Crystals that contain hafnium: mean nearest-neighbour distance, minimum direct gap and formation energy

Below, 11 crystals that contain hafnium with their mean nearest-neighbour distance, minimum direct gap and formation energy, each value calculated at the vdW-DF-cx level in SIESTA 5.4.2.

| crystal | mean nearest-neighbour distance (Å) | minimum direct gap (eV) | formation energy (eV/atom) |
|---|---|---|---|
| Hf2TiS6 (P-3m1) | 2.50 | 0.5 | -1.73 |
| Rb2Hf2Au2PN3 (Fmm2) | 2.22 | 0.9 | -0.64 |
| HfNiSn (half-Heusler) | 2.63 | 1.1 | -0.63 |
| HfSiC2 (R3m) | 1.98 | 1.2 | -0.07 |
| HfS2 (CdI2 type) | 2.54 | 1.8 | -1.79 |
| Li2HfWO6 (R3) | 1.96 | 3.1 | -2.78 |
| ZrHfCl8 (P2) | 2.38 | 3.5 | -2.12 |
| ZrHfO4 (R-3m) | 2.19 | 3.7 | -3.69 |
| NaLaHf2O6 (Amm2) | 2.17 | 3.7 | -3.55 |
| ZrHfO4 (P-4m2) | 2.08 | 4.2 | -3.71 |
| HfO2 (P4_2/nmc) | 2.07 | 4.7 | -3.74 |

Crystals with a larger minimum direct gap tend to have a lower formation energy, though not without exceptions. The tendency breaks for HfSiC2 and Hf2TiS6. Although the minimum direct gap of HfSiC2 (1.2 eV) is larger than that of Hf2TiS6 (0.5 eV), the formation energy of HfSiC2 (-0.07 eV/atom) is higher than that of Hf2TiS6 (-1.73 eV/atom). The minimum direct gap of HfO2 is the largest in the set (4.7 eV), and that of Hf2TiS6 is the smallest (0.5 eV). The 5 crystals that contain oxygen have a mean minimum direct gap of 3.9 eV, the rest a mean of 1.5 eV.